Table of electron affinity and minimum direct gap for films that contain indium

The table lists the electron affinity and minimum direct gap of 12 films that contain indium. All values were calculated with PBE in GPAW. The crystal structures were relaxed beforehand with a different method, PBEsol.

\begin{tabular}{lrrrr}
\hline
crystal & crystal structure & film & electron affinity (eV) & minimum direct gap (eV) \\
\hline
AlIn2Sb3(11-20) & P3m1 & 4.5 Å & 3.5 & 1.4 \\
AlGaInAs3(11-20) & P3m1 & 4.1 Å & 3.5 & 1.9 \\
Ga5In3Sb2N10(11-20) & – & 8 Å, Sb at the surface & 3.6 & 1.4 \\
Al3In2P5(100) & Imm2 & 4.0 Å & 3.7 & 2.1 \\
AlIn2As3(11-20) & P3m1 & 8.4 Å & 3.8 & 1.3 \\
GaInSb2(11-20) & – & 9 Å, Sb at the surface & 3.8 & 1.1 \\
Ga2In2Sb3As(11-20) & – & 9 Å, As at the surface & 3.8 & 1.1 \\
MgTiIn2N4(11-20) & P-6m2 & 5.3 Å & 4.2 & 0.4 \\
In4SbAsP2(010) & Cm & 6.4 Å & 4.4 & 0.7 \\
In2CdSe4(101) & I-42m & 10.4 Å & 4.5 & 1.1 \\
GaInAsP(010) & Cm & 6.1 Å & 4.6 & 0.7 \\
In2S3(0001) & R-3c & 11.7 Å & 5.8 & 0.9 \\
\hline
\end{tabular}

Crystals with a larger electron affinity mostly have a smaller minimum direct gap. In2S3(0001) is an exception. Its electron affinity is larger than that of MgTiIn2N4(11-20) (5.8 eV against 4.2 eV). But its minimum direct gap is larger: 0.9 eV against 0.4 eV.